Results for crystals of space group R-3: shear modulus and Debye temperature

Below are 17 crystals of space group R-3. Their shear modulus and Debye temperature come from PBEsol calculations run in GPAW 26.7.0.

```
crystal    shear modulus (GPa)  elastic Debye temperature (K)
C                       502.99                           2164
AlInB2O6                 99.73                            730
CaMgSi2O6                76.85                            724
SiSn3O8                 118.57                            631
Y2ScAlO6                 78.49                            581
CaAl2SnO6                67.88                            580
CaMgGe2O6                64.05                            565
Al6Ru                    69.03                            547
LaMg2TaO6                79.14                            514
GePbB2O6                 57.72                            465
MgTiS3                   34.32                            425
ZrCu2WO6                 51.22                            396
HfZnO3                   43.01                            336
Ge                       42.80                            325
MgTiSe3                  27.15                            286
PdPt2Te6                 37.02                            224
Pd2PtTe6                 34.11                            224
```

On the whole, the Debye temperature rises with the shear modulus: where the shear modulus is higher, the Debye temperature tends to be higher too. LaMg2TaO6 and CaAl2SnO6 go the other way. Although the shear modulus of LaMg2TaO6 is higher (79.14 GPa versus 67.88 GPa), its Debye temperature of 514 K is lower than the 580 K found for CaAl2SnO6. The shear modulus is highest for C (502.99 GPa) and lowest for MgTiSe3 (27.15 GPa).